This memo covers 11 crystals of space group Pm. For each, longitudinal speed of sound, bulk modulus, volume per atom and Poisson's ratio were calculated with PET-MAD-S 1.6, using UPET 0.3.1.

```
crystal        longitudinal speed of sound (km/s)  bulk modulus (GPa)  volume per atom (Å³)  Poisson's ratio
HfTaC2                                       5.71              237.13                 11.72            0.232
Al4GaInN6                                    8.61              191.64                 11.38            0.258
ScAl2GaN4                                    8.64              181.99                 11.62            0.291
Pt3IrSi4                                     4.68              167.40                 14.87            0.297
Si2SnN4                                      7.58              154.28                 12.08            0.279
LaZr3Si4                                     5.99              107.64                 19.50            0.234
Al5GaIn2As5N3                                5.66               89.58                 18.44            0.273
Ga6Sb3AsP2                                   4.58               58.94                 24.83            0.243
Mg2Cd2TeS3                                   4.34               51.81                 26.34            0.356
Mg4TeSeS2                                    4.93               48.55                 26.07            0.344
ZnHg3Te2Se2                                  2.94               43.19                 30.70            0.344
```

Sorting by volume per atom roughly reverses the order by bulk modulus. A larger volume per atom mostly means a lower bulk modulus. The trend fails for HfTaC2 and Al4GaInN6. Of the two, HfTaC2 has the larger volume per atom, at 11.72 Å³ against 11.38 Å³. Yet its bulk modulus of 237.13 GPa is higher than the 191.64 GPa of Al4GaInN6. For crystals that contain tellurium (3 of them), the average bulk modulus is 47.85 GPa. For the others it is 148.57 GPa.